### Point defects in crystals that contain manganese compared by substitution energy, distance to the site's neighbours and change in volume per atom

PET-OMat-S calculations in UPET gave the substitution energy, distance to the site's neighbours and change in volume per atom listed here for 14 point defects in crystals that contain manganese.

| crystal | crystal structure | defect | substitution energy (eV) | mean distance to neighbours (Å) | change in volume (%) |
|---|---|---|---|---|---|
| MnNiP | P-62m | C-doped, cell of 27 atoms | 2.77 | 2.36 | -1.7 |
| MgMn | CsCl type | Cu-doped, cell of 32 atoms | -0.55 | 2.76 | -0.7 |
| Mn3Al10 | P6_3/mmc | Co-doped, cell of 26 atoms | -0.40 | 2.62 | -0.6 |
| MnAl12 | Im-3 | Zn-doped, cell of 26 atoms | 0.18 | 2.79 | -0.3 |
| MnCoTe | half-Heusler | Fe-doped, cell of 24 atoms | 0.38 | 2.54 | -0.3 |
| MnPtSb | half-Heusler | Sn-doped, cell of 24 atoms | -0.08 | 2.71 | -0.3 |
| MnGaNi | P6_3/mmc | Cu-doped, cell of 36 atoms | 0.33 | 2.69 | -0.2 |
| Mn2AlB2 | Cmmm | Fe-doped, cell of 25 atoms | 0.37 | 2.14 | 0.0 |
| Mn3PdTe4 | C2/m | Li-doped, cell of 32 atoms | -1.48 | 2.91 | 0.0 |
| MgMnTeSe | Cm | Cu-doped, cell of 32 atoms | -0.05 | 2.64 | 0.7 |
| MnNiSb | half-Heusler | Cu-doped, cell of 24 atoms | 0.83 | 2.62 | 1.3 |
| MnAl | P4/mmm | Cd-doped, cell of 32 atoms | 1.75 | 2.73 | 1.6 |
| MnB2 | P6/mmm | Ti-doped, cell of 24 atoms | -1.87 | 2.31 | 2.2 |
| MgMn2Te3 | P-3m1 | Bi-doped, cell of 36 atoms | 0.60 | 3.20 | 3.5 |

The largest change in volume per atom belongs to Bi-doped MgMn2Te3 (3.5 %), the smallest to C-doped MnNiP (-1.7 %). The change in volume per atom does not follow the distance to the site's neighbours in any clear way here. Defect energies are for neutral defects, with atoms exchanged with the pure elements.